Using CP2K and the optB88-vdW method, we computed the density of states near the Fermi level and work function for 13 films with (11-20) faces, and the table gathers them in one place. The atomic positions and cell shapes come from an earlier relaxation with r2SCAN, a different method from the one used for the values themselves.

```
crystal          crystal structure    film  DOS within 0.2 eV of the Fermi level (states/eV per atom)  work function (eV)
TaSiC2(11-20)                  R3m   4.8 Å                                                      0.275               4.720
TaN(11-20)                 WC type   7.3 Å                                                      0.542               4.702
Al4CuPt(11-20)                R-3m   4.1 Å                                                      0.575               4.702
CdSnAs2(11-20)                R-3m   6.0 Å                                                      0.806               4.632
NbN(11-20)                 WC type  10.3 Å                                                      0.472               4.406
TiTaCN(11-20)                  R3m   4.6 Å                                                      0.511               4.160
RuMo(11-20)                WC type   4.1 Å                                                      1.341               4.076
ZrHfN2(11-20)                P-6m2   7.9 Å                                                      0.485               4.012
ZrNbC2(11-20)                 R-3m   9.6 Å                                                      0.390               3.744
MgZr(11-20)                   R-3m   6.1 Å                                                      1.153               3.566
ZrHfTiN3(11-20)               P3m1   6.3 Å                                                      0.512               3.433
Zr2CN(11-20)                  R-3m   8.2 Å                                                      0.275               3.376
YB2(11-20)                  P6/mmm   8.2 Å                                                      0.375               3.232
```

The work function ranges from 3.232 eV for YB2(11-20) up to 4.720 eV for TaSiC2(11-20). There is no evident pattern connecting the work function with the density of states near the Fermi level among these crystals. The 5 crystals that contain zirconium have a mean work function of 3.626 eV, while the rest average 4.329 eV.